### Crystals of space group Cm: formation energy, band gap and density

For 18 crystals of space group Cm we calculated the formation energy, band gap and density with revPBE in SIESTA 5.4.2, and the table collects those values. Measured band gaps are usually larger than those calculated with revPBE.

| crystal | formation energy (eV/atom) | band gap (eV) | density (g/cm³) |
|---|---|---|---|
| AlGa5Bi6 | 0.00 | 0.00 | 6.470 |
| ZrCu | −0.11 | 0.00 | 7.183 |
| AlGa5Sb6 | −0.19 | 0.00 | 4.913 |
| Ge2Sn2Te3Se | −0.23 | 0.45 | 5.591 |
| AlGaIn4N6 | −0.24 | 0.35 | 6.002 |
| Hg4TeSeS2 | −0.36 | 0.00 | 7.464 |
| Cd2Hg3Te3Se2 | −0.40 | 0.00 | 6.641 |
| InPN2O | −0.40 | 1.95 | 4.489 |
| WMo7N8 | −0.47 | 0.00 | 9.778 |
| GaPN2O | −0.74 | 3.27 | 3.859 |
| Mg2Zn2TeSe3 | −0.86 | 1.46 | 3.970 |
| MgZnCd4O6 | −1.25 | 0.00 | 6.909 |
| Sc4AlGaN6 | −1.48 | 1.08 | 3.862 |
| ScAlGaInO6 | −2.33 | 2.57 | 4.681 |
| Sc2GaInO6 | −2.46 | 2.45 | 4.565 |
| Lu2TaAsO8 | −2.57 | 2.22 | 8.103 |
| LaLuTaAsO8 | −2.61 | 2.01 | 7.362 |
| ScTa2GaO8 | −2.67 | 3.54 | 6.260 |

If you sort by formation energy, the band gap mostly goes down, so a higher formation energy tends to come with a smaller band gap. If you compare Ge2Sn2Te3Se with WMo7N8, it goes against the trend. Ge2Sn2Te3Se has the higher formation energy (−0.23 eV/atom against −0.47 eV/atom), and still its band gap (0.45 eV) is larger than that of WMo7N8 (0.00 eV). The 8 crystals that contain oxygen have a mean band gap of 2.25 eV, and the rest have one of 0.33 eV.